Calculated band gap and volume per atom of crystals of space group Cm

The table below lists the band gap and volume per atom of 10 crystals of space group Cm, calculated with r2SCAN in VASP.

| crystal | band gap (eV) | volume per atom (Å³) |
|---|---|---|
| Co2NiRuSi8 | 0.0 | 13.17 |
| Mg10Al3Tl | 0.0 | 21.49 |
| CuAu2Sn3 | 0.0 | 21.57 |
| Cs4As3Cl3 | 0.6 | 42.22 |
| Ge5C7 | 0.0 | 11.17 |
| Al4W | 0.0 | 15.81 |
| Cd3Te2Se | 0.8 | 33.08 |
| TaNbAs2 | 0.0 | 17.48 |
| Si6Ge2Sn3C | 0.0 | 21.79 |
| YScAl2N4 | 1.5 | 10.99 |

There is no clear tendency between volume per atom and band gap among these crystals. Start with the extremes: the volume per atom is largest for Cs4As3Cl3, at 42.22 Å³, and smallest for YScAl2N4, at 10.99 Å³.